Calculated gap between filled and empty levels and distance to the site's neighbours of bismuth-doped crystals

The table below listed the gap between filled and empty levels and distance to the site's neighbours of 6 bismuth-doped crystals, all calculated with HSE06 in VASP 6.6.1.

```
crystal   crystal structure                             defect  gap between filled and empty levels (eV)  mean distance to neighbours (Å)
MgTe                    R3m         Bi-doped, cell of 42 atoms                                     0.894                             2.90
PbSe2                I4/mcm         Bi-doped, cell of 24 atoms                                     0.000                             3.12
MgPSe3                    –  Bi-doped, sheet, cell of 40 atoms                                     1.304                             2.58
Mg8SiGe3              Pm-3m         Bi-doped, cell of 24 atoms                                     0.000                             2.95
AlAs            zinc blende         Bi-doped, cell of 54 atoms                                     2.007                             2.64
Sn4Se7S                   –  Bi-doped, sheet, cell of 36 atoms                                     0.000                             2.99
```

The distance to the site's neighbours was largest for Bi-doped PbSe2 and smallest for Bi-doped MgPSe3, with values of 3.12 Å and 2.58 Å. As a rule, though not without exceptions, the crystals with the larger distance to the site's neighbours were those with the smaller gap between filled and empty levels. For Bi-doped AlAs compared with Bi-doped MgPSe3, the tendency was reversed. The distance to the site's neighbours was 2.64 Å against 2.58 Å, while the gap between filled and empty levels was 2.007 eV against 1.304 eV, so Bi-doped AlAs had the larger distance to the site's neighbours and still the larger gap between filled and empty levels.